### On the minimum direct gaps of crystals that contain sodium

Calculated values of the minimum direct gaps are given below for 6 crystals that contain sodium. They were obtained with PW91, using GPAW. The geometries had been obtained in advance by relaxation with PBEsol. It should be borne in mind that the mean atomic mass is determined by the chemical formula alone and was not calculated.

\begin{tabular}{lrr}
\hline
crystal & mean atomic mass (u) & minimum direct gap (eV) \\
\hline
NaMgF3 (cubic perovskite) & 20.9 & 6.6 \\
NaMgHCl2 (P2/m) & 23.8 & 4.6 \\
Na2Se (antifluorite) & 41.7 & 2.1 \\
Na6S5O (P3) & 26.2 & 1.2 \\
Na2FeO3 (Cmc2\_1) & 25.0 & 0.4 \\
Na4Mn4As3P (P4mm) & 47.3 & 0.3 \\
\hline
\end{tabular}

The values of the minimum direct gap extend from 0.3 eV, obtained for Na4Mn4As3P, up to 6.6 eV, obtained for NaMgF3. Crystals with a higher mean atomic mass tend to have a smaller minimum direct gap. An exception is provided by Na2Se and Na2FeO3. The mean atomic mass is higher for Na2Se, at 41.7 u compared with 25.0 u, yet the minimum direct gap of Na2Se is larger, at 2.1 eV compared with 0.4 eV.